### Effective electron mass, refractive index at 193 nm, onset of strong absorption and extinction coefficient at 193 nm computed for crystals that contain fluorine

We calculated the effective electron mass, refractive index at 193 nm, onset of strong absorption and extinction coefficient at 193 nm of 8 crystals that contain fluorine with PBEsol, using VASP 6.6.1. The results are listed below.

| crystal | structure | electron mass (mₑ) | refractive index at 193 nm | onset of absorption above 10 per μm (eV) | extinction coefficient at 193 nm |
|---|---|---|---|---|---|
| Sc2In2P3F3 | C2 | 0.21 | 1.419 | 1.471 | 1.5 |
| VTlF8 | Amm2 | 0.50 | 1.397 | 3.051 | 0.7 |
| TlSbF8 | Amm2 | 0.37 | 1.258 | 3.804 | 0.6 |
| NaCdF3 | cubic perovskite | 0.46 | 1.479 | 4.688 | 0.5 |
| KCdF3 | cubic perovskite | 0.45 | 1.684 | 5.115 | 0.5 |
| RbCdF3 | cubic perovskite | 0.42 | 1.769 | 5.172 | 0.5 |
| CsCdF3 | cubic perovskite | 0.40 | 1.916 | 5.417 | 0.5 |
| CaF2 | fluorite | 0.55 | 1.696 | 8.330 | 0.0 |

- The refractive index at 193 nm is highest for CsCdF3, at 1.916, and lowest for TlSbF8, at 1.258.
- Crystals with a higher refractive index at 193 nm mostly have a higher onset of strong absorption as well.
- The tendency does not hold for Sc2In2P3F3 and TlSbF8. Although Sc2In2P3F3 has a higher refractive index at 193 nm (1.419 against 1.258), its onset of strong absorption of 1.471 eV is lower than the 3.804 eV of TlSbF8.
- Averaged over the 4 crystals that contain cadmium, the refractive index at 193 nm is 1.712. For the rest it is 1.442.
- Down the group, the refractive index at 193 nm rises without a break: NaCdF3 1.479, KCdF3 1.684, RbCdF3 1.769, CsCdF3 1.916.